Listed here are 12 films with (110) faces that contain silicon together with their work function and density of states near the Fermi level. The values come from PBEsol calculations run in GPAW 26.7.0.

| crystal | crystal structure | film | work function (eV) | DOS within 0.2 eV of the Fermi level (states/eV per atom) |
|---|---|---|---|---|
| Si3C(110) | Imm2 | 12.9 Å | 4.546 | 0.16 |
| Hf3Ni5Pd2Si5(110) | – | 10 Å, Pd at the surface | 4.665 | 0.72 |
| CoNi2Si6(110) | Immm | 12.3 Å | 4.935 | 0.19 |
| CoSi2(110) | – | 9 Å, Si at the surface | 4.935 | 0.54 |
| Ta3Al2Si(110) | – | 12 Å, Si at the surface | 3.849 | 0.56 |
| NiSiGe(110) | – | 8 Å, Si at the surface | 4.737 | 0.29 |
| ZrSi(110) | – | 10 Å, Si at the surface | 4.408 | 0.40 |
| SiSn2(110) | – | 12 Å, Si at the surface | 4.908 | 0.70 |
| Zr3AlSi2(110) | – | 10 Å, Al at the surface | 4.127 | 0.66 |
| Ta2W3Si10(110) | – | 11 Å, Ta at the surface | 3.866 | 0.53 |
| CoSi(110) | CsCl type | 7.8 Å | 4.919 | 0.67 |
| FeSi2(110) | – | 8 Å, Fe at the surface | 4.850 | 0.71 |

Across these entries, the work function and the density of states near the Fermi level vary without an evident pattern between them.